### Calculated electronic permittivity, band gap and volume per atom for crystals of two elements

The electronic permittivity, band gap and volume per atom of 13 crystals of two elements were computed in Quantum ESPRESSO at the PBE+D3(BJ) level and are listed here.

| crystal | structure | electronic relative permittivity | band gap (eV) | volume per atom (Å³) |
|---|---|---|---|---|
| BaI2 | CdI2 type | 3.5 | 3.5 | 50.1 |
| SbI3 | P-31m | 7.7 | 1.7 | 40.4 |
| MgTe | wurtzite | 5.6 | 2.6 | 33.0 |
| CdCl2 | P6_3mc | 3.5 | 3.5 | 25.0 |
| AuCl | I4_1/amd | 5.6 | 1.5 | 24.7 |
| CdCl2 | fluorite | 4.4 | 1.6 | 23.0 |
| MgCl2 | CdI2 type | 2.9 | 5.5 | 22.1 |
| GaS | P-6m2 | 6.6 | 1.5 | 21.5 |
| ZnCl2 | R-3m | 3.6 | 4.2 | 21.2 |
| BaO2 | I4/mmm | 3.6 | 2.3 | 16.8 |
| CdF2 | fluorite | 2.8 | 2.9 | 13.5 |
| MgO | P6_3/mmc | 3.0 | 3.4 | 11.1 |
| AlN | zinc blende | 4.6 | 3.3 | 10.5 |

As the band gap increases, the electronic permittivity mostly decreases. The tendency fails for ZnCl2 and CdF2. Although ZnCl2 has the larger band gap, 4.2 eV against 2.9 eV, its electronic permittivity of 3.6 is higher than the 2.8 of CdF2. The highest electronic permittivity in the table belongs to SbI3, at 7.7, and the lowest to CdF2, at 2.8. PBE+D3(BJ) usually gives band gaps below the measured values.